Crystals with the zinc-blende structure and their calculated minimum direct gap, lattice parameter a and density

For 9 crystals with the zinc-blende structure, we calculated the minimum direct gap, lattice parameter a and density with RPBE+D3, using VASP 6.6.1. The results are collected in the table below. The mean atomic mass is given for reference and follows from the formula, not from the calculations.

| crystal | mean atomic mass (u) | minimum direct gap (eV) | a (Å) | density (g/cm³) |
|---|---|---|---|---|
| AlP | 29 | 3.359 | 5.4787 | 2.3 |
| LiBr | 43 | 5.316 | 5.8430 | 2.9 |
| GaP | 50 | 1.813 | 5.4827 | 4.1 |
| ZnS | 49 | 2.312 | 5.3909 | 4.1 |
| InP | 73 | 0.614 | 5.9438 | 4.6 |
| GaAs | 72 | 0.381 | 5.7206 | 5.1 |
| ZnSe | 72 | 1.419 | 5.6832 | 5.2 |
| CuBr | 72 | 0.647 | 5.6479 | 5.3 |
| GaN | 42 | 1.654 | 4.5357 | 6.0 |

The values of the lattice parameter a span a range between GaN, at 4.5357 Å, and InP, at 5.9438 Å. A higher mean atomic mass is mostly accompanied by a larger lattice parameter a in this set, though not in every case. CuBr runs against this trend. Its mean atomic mass is higher than that of LiBr (72 u against 43 u), yet its lattice parameter a is smaller (5.6479 Å against 5.8430 Å). A mean lattice parameter a of 5.2463 Å is found for the 3 crystals that contain gallium, compared with 5.6646 Å for the rest. For GaN 4.5357 Å, GaP 5.4827 Å, GaAs 5.7206 Å, which varies one element down a group of the periodic table, each step raises the lattice parameter a.